## Computed elastic constant C11, formation energy, elastic constant C12 and shear modulus for crystals that contain yttrium

I computed the elastic constant C11, formation energy, elastic constant C12 and shear modulus for 14 crystals that contain yttrium with SevenNet-0, using SevenNet, and collect the results in the following table.

\begin{tabular}{lrrrrr}
\hline
crystal & structure & C11 (GPa) & formation energy (eV/atom) & C12 (GPa) & shear modulus (GPa) \\
\hline
YScAlN3 & P3m1 & 303.59 & -1.50 & 159.3 & 87 \\
Y2ScAlN4 & R-3m & 296.41 & -1.54 & 155.4 & 84 \\
YGa3N4 & Pm-3m & 328.26 & -0.36 & 139.3 & 102 \\
LaYGa2O6 & P4/mmm & 286.58 & -2.56 & 129.9 & 78 \\
Y2ScAlO6 & P-6m2 & 230.75 & -3.42 & 126.0 & 66 \\
YAlO3 & cubic perovskite & 349.70 & -3.23 & 120.8 & 112 \\
YScN2 & P4/nmm & 315.84 & -1.80 & 118.7 & 101 \\
YScInN3 & I4mm & 284.99 & -1.12 & 91.8 & 88 \\
GdYN2 & P4/mmm & 259.23 & -1.66 & 90.0 & 85 \\
PrYO2F2 & R3m & 193.77 & -3.80 & 88.6 & 54 \\
SrY2B2O7 & R32 & 85.40 & -2.98 & 51.8 & 13 \\
Y4ZnAs4O & P-43m & 88.61 & -1.50 & 46.2 & 32 \\
LaY4As5 & R-3m & 112.35 & -1.55 & 45.7 & 33 \\
LaYTi2Se6 & Fm-3m & 106.32 & -1.20 & 18.6 & 20 \\
\hline
\end{tabular}

No clear tendency links the formation energy to the shear modulus among these crystals. The formation energy ranges from -3.80 eV/atom for PrYO2F2 up to -0.36 eV/atom for YGa3N4.